### Mean nearest-neighbour distance, maximum atomic spin moment and formation energy of crystals that contain iron

This entry lists 11 crystals that contain iron together with their mean nearest-neighbour distance, maximum atomic spin moment and formation energy, which I obtained from PBE calculations in VASP 6.6.1. Unlike the other columns, the mean atomic mass needs no calculation, since the formula fixes it.

| crystal | structure | mean nearest-neighbour distance (Å) | max. spin moment of an atom (μB) | formation energy (eV/atom) | mean atomic mass (u) |
|---|---|---|---|---|---|
| FeI3O9 | P6_3 | 1.85 | 3.97 | -0.5234 | 44.7 |
| SrFeRuPbO6 | F-43m | 2.14 | 3.73 | -1.4754 | 54.8 |
| FeO | rock salt | 2.15 | 3.62 | -0.8732 | 35.9 |
| FePt3 | P4/mmm | 2.76 | 3.29 | -0.2120 | 160.3 |
| TaMnFe4 | P-6m2 | 2.49 | 3.26 | -0.0869 | 76.5 |
| Fe2Ni3Pd2Ir | Pmm2 | 2.54 | 3.10 | -0.0060 | 86.6 |
| Fe3Pd | Cu3Au type | 2.64 | 2.74 | 0.0680 | 68.5 |
| MnAlFe2 | Heusler | 2.45 | 2.31 | -0.2024 | 48.4 |
| FeNiB | Amm2 | 2.13 | 1.90 | -0.2518 | 41.8 |
| LiFe3Co3Si4 | R3m | 2.35 | 1.72 | -0.3959 | 42.1 |
| Fe2SiGe | P2_1 | 2.33 | 1.10 | -0.2739 | 53.1 |

Where the formation energy is higher, the mean nearest-neighbour distance tends to be larger too, with some exceptions. Compare FeI3O9 with SrFeRuPbO6: the first has the higher formation energy (-0.5234 eV/atom against -1.4754 eV/atom) and still the smaller mean nearest-neighbour distance (1.85 Å against 2.14 Å). I get a mean formation energy of -0.9573 eV/atom for the 3 crystals that contain oxygen and -0.1701 eV/atom for the remaining ones. The highest formation energy here belongs to Fe3Pd, at 0.0680 eV/atom. At the other end is SrFeRuPbO6, with -1.4754 eV/atom.